For 8 films that contain silicon, we calculated the minimum direct gap and electron affinity with LDA, using GPAW. The results are collected in the table below. Structural relaxation was carried out separately, with r2SCAN, ahead of these calculations.

```
crystal        crystal structure              film  minimum direct gap (eV)  electron affinity (eV)
SiGe5(010)                  Imm2  12.1 Å, H-capped                     0.99                   3.586
Si2Ge(11-20)                P3m1   7.8 Å, H-capped                     1.23                   3.395
SiGe2(100)                  C2/m  11.9 Å, H-capped                     1.00                   3.358
ZrSiC2(11-20)                R3m             9.9 Å                     0.84                   3.171
Mg2Si(111)          antifluorite            14.6 Å                     1.18                   3.087
SiGe(010)                     Cm   3.9 Å, H-capped                     2.06                   2.942
MgSiO3(001)                 C2/c             4.9 Å                     3.40                   2.675
SiC(10-10)              wurtzite   8.0 Å, H-capped                     3.10                   2.266
```

Crystals with a larger electron affinity tend to have a smaller minimum direct gap, though not necessarily without exceptions. Si2Ge(11-20) and ZrSiC2(11-20) run against this pattern. Si2Ge(11-20) has the larger electron affinity (3.395 eV vs. 3.171 eV), and still its minimum direct gap, 1.23 eV, is larger than the 0.84 eV found for ZrSiC2(11-20). At the top end of the minimum direct gap values sits MgSiO3(001) with 3.40 eV. At the bottom end is ZrSiC2(11-20) with 0.84 eV.